The table covers 10 films that contain oxygen. Its columns give the ionisation energy and band gap. Every value comes from a calculation with HSEsol in VASP. The structures used here come from an earlier relaxation with HSE06.

```
crystal           crystal structure    film  ionisation energy (eV)  band gap (eV)
SnO2(101)                    rutile  13.3 Å                   8.354            2.2
KTlO(010)                      C2/m   3.6 Å                   4.672            2.5
Ga2O3(010)                     Pbcn  10.0 Å                   7.791            2.6
TaNO(100)                    P2_1/c  14.7 Å                   7.647            2.7
ZnAlNO(100)                  Pca2_1   8.2 Å                   6.304            3.0
Mg2ZnCdO4(11-20)               P3m1   5.0 Å                   6.407            3.1
ZnMoO4(001)                    P2/c   7.3 Å                   8.641            3.8
SiO2(001)                    rutile   9.4 Å                   7.940            4.5
GaSiO3(10-10)                 P-31m   8.1 Å                   8.239            4.5
CaAl2O4(010)                 P2_1/m   3.8 Å                   6.416            5.2
```

Here the band gap does not follow the ionisation energy in any clear pattern. Mg2ZnCdO4(11-20) and CaAl2O4(010) have nearly the same ionisation energy, 6.407 eV and 6.416 eV. Their band gap differs clearly, 3.1 eV against 5.2 eV. For CaAl2O4(010), the band gap is 5.2 eV. No other crystal here reaches that. At the other end stands SnO2(101), with 2.2 eV.